Calculated values for crystals of space group Cc: shear modulus, maximum zone-centre phonon frequency without LO shift and Debye temperature

Collected below are the shear modulus, maximum zone-centre phonon frequency without LO shift and Debye temperature of 14 crystals of space group Cc, obtained from MACE-MPA-0 calculations carried out with MACE 0.3.16.

\begin{tabular}{lrrr}
\hline
crystal & shear modulus (GPa) & max. phonon at Γ, no LO shift (cm⁻¹) & elastic Debye temperature (K) \\
\hline
Ag2PbTe3 & 4.22 & 134.7 & 84 \\
GeSe4C & 6.74 & 477.3 & 143 \\
Na4PbO3 & 12.51 & 504.3 & 224 \\
CuAgAsS3 & 15.09 & 325.6 & 222 \\
SnSiO4 & 15.62 & 1032.6 & 277 \\
HfGeN2O & 23.14 & 685.4 & 259 \\
YNbZn2O6 & 27.82 & 717.5 & 332 \\
Ge2PNO & 31.24 & 618.0 & 358 \\
TiSiN2O & 32.39 & 814.8 & 469 \\
YMg2NbO6 & 32.85 & 747.5 & 402 \\
SrGa2O4 & 35.94 & 721.4 & 376 \\
AlInO3 & 38.46 & 757.1 & 410 \\
Lu4NbAlO10 & 43.60 & 842.8 & 339 \\
Mg2HfSiO6 & 49.75 & 934.8 & 462 \\
\hline
\end{tabular}

The highest shear modulus in the table, 49.75 GPa, belongs to Mg2HfSiO6, whereas Ag2PbTe3 has the lowest, 4.22 GPa. The table shows a general tendency for the Debye temperature to rise with the shear modulus, even if individual crystals depart from it.

A comparison of Lu4NbAlO10 with TiSiN2O runs the other way. With 43.60 GPa against 32.39 GPa, the shear modulus of Lu4NbAlO10 is higher, while its Debye temperature, 339 K against 469 K, is lower. Averaged over the 11 crystals that contain oxygen, the shear modulus is 31.21 GPa, whereas the others average 8.68 GPa.